Using GPAW with r2SCAN, I calculated the change in volume per atom, maximum atomic spin moment and distance to the site's neighbours of 6 point defects in crystals that contain chlorine, and these are the values.

| crystal | crystal structure | defect | change in volume (%) | max. spin moment of an atom (μB) | mean distance to neighbours (Å) |
|---|---|---|---|---|---|
| CsClO3 | P2_1/m | 25% Se | 1.104 | 0.157 | 1.66 |
| TlCl | Cmcm | Te-doped, cell of 24 atoms | 1.926 | 0.269 | 3.26 |
| SrCl2 | fluorite | 6.25% Se | 1.403 | 0.324 | 3.10 |
| PbCl2 | Pnma | 12.5% Sb | 2.967 | 0.334 | 3.14 |
| CaCl2 | Pnnm | 25% Sb | 3.587 | 0.366 | 2.88 |
| CaH2CClO3 | C2/m | Te-doped, cell of 32 atoms | 4.064 | 0.369 | 2.34 |

Most crystals with a larger maximum atomic spin moment also have a larger change in volume per atom. One exception is SrCl2 with 6.25% Se: its maximum atomic spin moment is larger than that of Te-doped TlCl (0.324 μB against 0.269 μB), yet its change in volume per atom is smaller (1.403 % against 1.926 %).